**Crystals of space group P31m that contain tin: Debye temperature, lattice parameter a and Young's modulus**

Below are the Debye temperature, lattice parameter a and Young's modulus of 9 crystals of space group P31m that contain tin. Each value was computed with MACE-MPA-0 in MACE.

```
crystal,elastic Debye temperature (K),a (Å),Young's modulus (GPa)
Si5SnC6,849.2,5.514,329.0
Si9Ge2Sn,446.4,6.829,117.1
SiSn5C6,414.5,6.058,157.3
Si9GeSn2,392.6,6.922,98.5
Si8GeSn3,338.8,7.040,84.2
GeSn6C5,328.1,6.425,114.2
Mg2Zn9SnO12,315.7,5.754,68.7
Si5Ge4Sn3,306.0,7.102,81.9
SiGe8Sn3,276.3,7.195,80.3
```

Sorted by Debye temperature, the crystals fall roughly into the same order by Young's modulus. A higher Debye temperature usually comes with a higher Young's modulus. The tendency does not hold for Si9Ge2Sn and SiSn5C6. The Debye temperature of Si9Ge2Sn, 446.4 K, is higher than that of SiSn5C6, 414.5 K, but its Young's modulus, 117.1 GPa, is lower than the 157.3 GPa of SiSn5C6. Among the 3 crystals that contain carbon, the Debye temperature averages 530.6 K, and among the others it averages 346.0 K.